**Calculated formation energy and minimum direct gap of crystals of space group Cm**

For 11 crystals of space group Cm, the table gives the formation energy and minimum direct gap obtained from PBEsol calculations in VASP. Mean atomic masses in the table follow directly from the formulas and are not results of the calculations.

\begin{tabular}{lrrr}
\hline
crystal & mean atomic mass (u) & formation energy (eV/atom) & minimum direct gap (eV) \\
\hline
GaIn4BP6 & 60 & -0.10 & 0.415 \\
CsRbGa6 & 80 & -0.19 & 0.526 \\
Ge4TeSe2S & 76 & -0.20 & 0.277 \\
Pb2Bi2Te5 & 163 & -0.22 & 0.208 \\
AlGa2In3P6 & 58 & -0.30 & 0.944 \\
AlGa2SbP2 & 58 & -0.31 & 0.799 \\
Al3GaSe6 & 62 & -0.72 & 1.234 \\
Mg2BeCdS4 & 37 & -1.07 & 2.463 \\
ZrHfW2N4O4 & 63 & -1.78 & 1.473 \\
BaSrSb2O6 & 56 & -2.15 & 1.690 \\
LaY5Al2O12 & 41 & -3.53 & 4.495 \\
\hline
\end{tabular}

The minimum direct gap and the formation energy tend to move in opposite directions: crystals with a larger minimum direct gap mostly show a lower formation energy. With a minimum direct gap of 0.415 eV, GaIn4BP6 exceeds Pb2Bi2Te5 (0.208 eV) in this respect, yet the formation energy of GaIn4BP6, −0.10 eV/atom, is higher than that of Pb2Bi2Te5, −0.22 eV/atom.